The surface energy and density of states near the Fermi level given here for 12 films that contain tin are computed values. They come from PBEsol calculations carried out with CP2K.

```
crystal         crystal structure   film  surface energy (J/m²)  DOS within 0.2 eV of the Fermi level (states/eV per atom)
NiCuAgSn(100)              Pmn2_1  4.3 Å                    1.1                                                      0.669
FeRu2Sn(110)              Heusler  8.7 Å                    2.0                                                      1.028
CuAuSn2(11-20)              P-3m1  8.5 Å                    0.9                                                      0.439
AuSn(11-20)             NiAs type  4.3 Å                    0.7                                                      0.449
Ni3Sn4(001)                  C2/m  5.0 Å                    0.9                                                      0.710
Fe3Sn(110)                  Fm-3m  4.2 Å                    1.4                                                      0.931
SiSn(11-20)             NiAs type  3.8 Å                    0.6                                                      0.647
SnSb(001)               rock salt  6.1 Å                    0.3                                                      0.474
LiCdSn(11-20)            P6_3/mmc  9.6 Å                    0.4                                                      0.324
Na3Sn(100)                 I4/mmm  9.6 Å                    0.4                                                      0.551
ZrTiSn2(100)               Pmn2_1  6.3 Å                    1.2                                                      0.758
Rh2Sn(100)                   Pnma  8.3 Å                    1.6                                                      0.993
```

Of all crystals listed, FeRu2Sn(110) has the highest density of states near the Fermi level (1.028 states/eV per atom). LiCdSn(11-20) has the lowest density of states near the Fermi level (0.324 states/eV per atom). The surface energy generally increases with the density of states near the Fermi level. This holds for most, though not necessarily all, of the crystals. An example against the trend is Na3Sn(100). Its density of states near the Fermi level of 0.551 states/eV per atom exceeds the 0.439 states/eV per atom of CuAuSn2(11-20). Its surface energy of 0.4 J/m² is nonetheless lower than that of CuAuSn2(11-20), which is 0.9 J/m².